# A table of films with (110) faces with their mean nearest-neighbour distance and surface energy

We start from a table of 17 films with (110) faces. The columns give the mean nearest-neighbour distance and surface energy, which were obtained from PET-OMat-S calculations run in UPET 0.3.1.

| crystal | crystal structure | film | mean nearest-neighbour distance (Å) | surface energy (J/m²) |
|---|---|---|---|---|
| Th(110) | fcc | 7.0 Å | 3.458 | 1.1 |
| LiMg(110) | CsCl type | 4.8 Å | 3.031 | 0.6 |
| HfAl(110) | Cmcm | 9.3 Å | 2.740 | 1.9 |
| TiAlRu2(110) | P4/mmm | 6.4 Å | 2.587 | 2.4 |
| Al2RhIr(110) | P4/mmm | 8.4 Å | 2.557 | 1.8 |
| TiRuTe(110) | half-Heusler | 10.7 Å | 2.556 | 1.2 |
| CrCoIrPb(110) | F-43m | 6.7 Å | 2.529 | 1.0 |
| ZrCrRu2(110) | P4/mmm | 4.5 Å | 2.469 | 1.8 |
| AlNi(110) | CsCl type | 10.2 Å | 2.464 | 1.6 |
| Fe(110) | bcc | 7.9 Å | 2.455 | 2.6 |
| FeCo(110) | CsCl type | 11.9 Å | 2.427 | 2.3 |
| Mn2FeNi(110) | P4mm | 3.5 Å | 2.415 | 2.4 |
| NiPdSi(110) | half-Heusler | 5.9 Å | 2.352 | 1.3 |
| CdO(110) | zinc blende | 7.3 Å | 2.157 | 0.7 |
| NbN(110) | I4_1md | 6.1 Å | 2.156 | 2.6 |
| WMoN2(110) | I4mm | 8.0 Å | 2.020 | 1.8 |
| ThSiO4(110) | I4_1/amd | 10.1 Å | 1.769 | 1.0 |

Reading down the mean nearest-neighbour distance column, Th(110) has the largest value at 3.458 Å, and ThSiO4(110) has the smallest at 1.769 Å. If we sort the crystals by surface energy, the mean nearest-neighbour distance values come out in no recognisable order.